## Mean nearest-neighbour distance and elastic constant C33 in crystals that contain silver

Calculations with MACE-MPA-0 in MACE give the mean nearest-neighbour distance and elastic constant C33 shown here. The set holds 7 crystals that contain silver.

| crystal | mean nearest-neighbour distance (Å) | C33 (GPa) |
|---|---|---|
| InAg3O2 (R-3m) | 2.1423 | 65 |
| Li4AlCu2Ag (R-3m) | 2.5879 | 91 |
| CsAg3O2 (P-3m1) | 2.3636 | 17 |
| InCuAg (I4mm) | 2.7855 | 102 |
| Cd2AgAuSb2 (R3m) | 2.8806 | 73 |
| Al9NiAgIr (P4mm) | 2.6799 | 169 |
| HfAg2WS6 (R3) | 2.4421 | 68 |

Compare the two ends. Cd2AgAuSb2 shows the largest mean nearest-neighbour distance, 2.8806 Å. InAg3O2 shows the smallest mean nearest-neighbour distance, 2.1423 Å. Crystals with a larger mean nearest-neighbour distance mostly have a higher elastic constant C33 as well. The trend is not strict. Not every crystal fits. Cd2AgAuSb2 has a larger mean nearest-neighbour distance than Al9NiAgIr (2.8806 Å against 2.6799 Å), but a lower elastic constant C33 (73 GPa against 169 GPa).